For 13 crystals of space group I-42d, we collect here the density and mean nearest-neighbour distance as obtained from revPBE+D3(BJ) calculations carried out in CP2K. The mean atomic mass is not a result of the calculations but follows directly from the chemical formula.

```
crystal  density (g/cm³)  mean atomic mass (u)  mean nearest-neighbour distance (Å)
InCuTe2              6.0                 108.4                                 2.63
ZnCdTe2              5.8                 108.2                                 2.68
MgCdTe2              4.8                  98.0                                 2.78
GaCuTe2              6.0                  97.1                                 2.58
AlCuTe2              5.4                  86.4                                 2.58
GaCuSe2              5.6                  72.8                                 2.40
MgGeAs2              4.2                  61.7                                 2.47
ZnSnP2               4.6                  61.5                                 2.39
ZnGeP2               4.3                  50.0                                 2.32
GaCuS2               4.5                  49.3                                 2.28
MgGeP2               3.1                  39.7                                 2.37
GeO2                 3.7                  34.9                                 1.77
CO2                  3.1                  14.7                                 1.41
```

Crystals with a higher density tend to have a higher mean atomic mass as well. Among the departures from this tendency is GaCuSe2. Its density of 5.6 g/cm³ exceeds the 4.8 g/cm³ of MgCdTe2, whereas its mean atomic mass (72.8 u) is lower than the 98.0 u found for MgCdTe2. Although the atoms of MgCdTe2 are heavier, it is the less dense of the two because they take up more room, with a volume per atom of 33.55 Å³ against 21.53 Å³ for GaCuSe2. Since density is the mean atomic mass divided by the volume per atom, this larger volume accounts for the result. For the 5 entries that contain tellurium, the mean density comes to 5.6 g/cm³. The other entries average 4.1 g/cm³.